**Point defects in crystals that contain lithium: outward shift of the neighbours and maximum shift of a host atom**

We calculated outward shift of the neighbours and maximum shift of a host atom for 10 point defects in crystals that contain lithium. All values come from PBE calculations carried out in VASP 6.6.1.

\begin{tabular}{lrrrr}
\hline
crystal & crystal structure & defect & mean outward shift of neighbours (Å) & max. shift of a host atom (Å) \\
\hline
NaLiNb2O6 & R3 & Nb-on-Li antisite, cell of 40 atoms & -0.1 & 0.270 \\
LiAgCl2 & P3m1 & Cl-on-Li antisite, cell of 36 atoms & 0.3 & 1.087 \\
Li4Cd2SnPb & R-3m & Sn vacancy, cell of 31 atoms & -0.1 & 0.090 \\
NaLiO & P6\_3/mmc & Li vacancy, cell of 23 atoms & 0.1 & 0.167 \\
Li3Mg2 & C2/m & Li vacancy (next to 10 Li and 4 Mg), cell of 34 atoms & 0.0 & 0.289 \\
Li3BrCl2 & P3m1 & Cl-on-Br antisite (site 1 of 2), cell of 36 atoms & -0.1 & 0.148 \\
LiMgVO4 & Cmcm & Li vacancy, cell of 27 atoms & 0.1 & 0.091 \\
Li2CO3 & C2/c & O vacancy (3-fold site), cell of 35 atoms & -0.2 & 0.241 \\
Li2ICl & R-3m & I vacancy, cell of 27 atoms & -0.4 & 0.399 \\
LiAg2 & CdI2 type & Li-on-Ag antisite, cell of 27 atoms & 0.0 & 0.029 \\
\hline
\end{tabular}

Sorting the crystals by maximum shift of a host atom does not bring any clear order into their outward shifts of the neighbours. The mean maximum shift of a host atom is 0.545 Å for the 3 crystals that contain chlorine and 0.168 Å for all other entries. Among these crystals, the Cl-on-Li antisite in LiAgCl2 has the largest maximum shift of a host atom, 1.087 Å, and the Li-on-Ag antisite in LiAg2 has the smallest, 0.029 Å.